The following table gives density, lattice parameter a and density of states near the Fermi level for 8 crystals of space group P6/mmm that contain boron. These are calculated values, obtained with SIESTA 5.4.2 at the WC level. Mean atomic mass is included for reference. It is set by the formula and is not a calculated quantity.

| crystal | mean atomic mass (u) | density (g/cm³) | a (Å) | DOS within 0.2 eV of the Fermi level (states/eV per atom) |
|---|---|---|---|---|
| LuB2 | 65.5 | 9.98 | 3.22 | 0.287 |
| ZrNbB4 | 37.9 | 6.54 | 3.14 | 0.229 |
| HfNbB4 | 52.4 | 9.20 | 3.12 | 0.226 |
| MgB2 | 15.3 | 2.63 | 3.09 | 0.236 |
| HfTiB4 | 44.9 | 8.18 | 3.09 | 0.126 |
| TiNbB4 | 30.7 | 5.78 | 3.07 | 0.239 |
| TiB2 | 23.2 | 4.55 | 3.03 | 0.125 |
| AlB2 | 16.2 | 3.12 | 3.02 | 0.126 |

LuB2 shows the largest lattice parameter a in the table, at 3.22 Å, whilst AlB2 shows the smallest, at 3.02 Å. The data suggest that the mean atomic mass is generally higher for crystals with a larger lattice parameter a. This does not hold for every pair. MgB2 has the larger lattice parameter a (3.09 Å against 3.03 Å for TiB2), yet its mean atomic mass is lower: 15.3 u against 23.2 u.